The band gap, energy above the bulk, mean nearest-neighbour distance and ionisation energy of 6 single layers were calculated with PBE+rVV10L in VASP and are gathered in the table that follows.

```
crystal  band gap (eV)  energy above the bulk (J/m²)  mean nearest-neighbour distance (Å)  ionisation energy (eV)
Bi2Te3           0.988                           0.3                                3.111                   5.433
BiSbTe3          0.763                           0.3                                3.069                   5.179
WTe2             1.133                           0.3                                2.732                   4.729
ZrSe2            0.423                           0.3                                2.700                   5.589
Sn2SeS           0.901                           0.5                                2.680                   4.358
MoS2             1.738                           0.3                                2.407                   5.948
```

The ionisation energy ranges from 4.358 eV for Sn2SeS to 5.948 eV for MoS2. There is a broad tendency for the energy above the bulk to move opposite to the ionisation energy, so that a higher ionisation energy mostly comes with a lower energy above the bulk.